Below are 9 point defects in crystals that contain lanthanum with their distance to the site's neighbours and density of states near the Fermi level. Every value comes from an r2SCAN calculation in VASP.

\begin{tabular}{lrrrr}
\hline
crystal & crystal structure & defect & mean distance to neighbours (Å) & DOS within 0.4 eV of the Fermi level (states/eV per atom) \\
\hline
LaB12 & Fm-3m & 2.08\% N & 1.7587 & 0.1 \\
LaRu4P12 & Im-3 & Ni-doped, cell of 34 atoms & 2.3354 & 0.1 \\
LaRhGe3 & I4mm & Sn-doped, cell of 25 atoms & 2.6959 & 0.3 \\
La3Al11 & Immm & 4.55\% Zn & 2.9250 & 0.3 \\
LaAl2Ge2 & P-3m1 & Cd-doped, cell of 30 atoms & 2.6908 & 0.3 \\
LaIn5Rh & P4/mmm & Pb-doped, cell of 28 atoms & 3.3701 & 0.4 \\
LaPd2Sb2 & P4/nmm & 12.5\% Pb & 2.7748 & 0.4 \\
LaAl3Pd2 & P6/mmm & 5.56\% In & 2.7995 & 0.5 \\
La4Pb3 & I-43d & Ag-doped, cell of 28 atoms & 3.4298 & 0.6 \\
\hline
\end{tabular}

The distance to the site's neighbours ranges from 1.7587 Å for LaB12 with 2.08% N to 3.4298 Å for Ag-doped La4Pb3. In general, the distance to the site's neighbours is larger where the density of states near the Fermi level is higher, though not in every case. LaPd2Sb2 with 12.5% Pb and La3Al11 with 4.55% Zn go against the tendency. With 0.4 states/eV per atom against 0.3 states/eV per atom, the density of states near the Fermi level of LaPd2Sb2 with 12.5% Pb is higher, while its distance to the site's neighbours, 2.7748 Å, is smaller than that of La3Al11 with 4.55% Zn, 2.9250 Å.